Results for crystals of two elements: densities of states near the Fermi level

I've put the densities of states near the Fermi level of 10 crystals of two elements into the table below. The figures come from SCAN calculations run in VASP 6.6.1. For the geometries, I used structures that had been relaxed with PBEsol beforehand. The mean atomic mass follows from the formula alone and needs no calculation of this kind.

```
crystal,structure,mean atomic mass (u),DOS within 0.2 eV of the Fermi level (states/eV per atom)
GePb5,P3m1,185,0.247
VW3,Cmmm,151,0.448
RhTe2,Pnnm,119,0.701
ErGa2,P6/mmm,102,0.764
WN,wurtzite,99,0.643
TaV2,cubic Laves,94,1.286
MoAs,I4_1md,85,0.629
AlMo3,Pm-3n,79,0.423
Nb3Si,Pm-3n,77,1.175
SbO2,I4_1/amd,51,0.211
```

The density of states near the Fermi level is highest for TaV2, at 1.286 states/eV per atom, and lowest for SbO2, at 0.211 states/eV per atom. There is no obvious link between the mean atomic mass and the density of states near the Fermi level here.